Densities of states near the Fermi level of crystals of space group P4/mmm

The table lists the densities of states near the Fermi level of 13 crystals of space group P4/mmm, calculated with LDA (VWN) in FLEUR. Before the calculations, each structure was relaxed using PBEsol. Mean atomic masses need no calculation of the kind above. They are read off the chemical formula.

```
crystal,mean atomic mass (u),DOS within 0.2 eV of the Fermi level (states/eV per atom)
Ta5Mo3,149.1,0.846
TiAlW2,110.6,0.690
FeRu6Sb,98.0,1.107
Al2PtRh,88.0,0.390
CeHfN2,86.7,0.692
YHfN2,73.9,0.208
NiCu2Ag,73.4,0.528
MgZr2As3Cl,66.7,0.309
FeCo6Sb,66.4,1.517
HfTiC2,62.6,0.154
Cr2FeRuN,55.0,1.189
Zr2CO,52.6,0.359
TiNiSi2,40.7,0.473
```

Sorting the rows by density of states near the Fermi level leaves the mean atomic mass without any recognisable pattern. The 3 crystals that contain iron have a mean density of states near the Fermi level of 1.271 states/eV per atom, the others a mean of 0.465 states/eV per atom. The density of states near the Fermi level ranges from 0.154 states/eV per atom for HfTiC2 to 1.517 states/eV per atom for FeCo6Sb.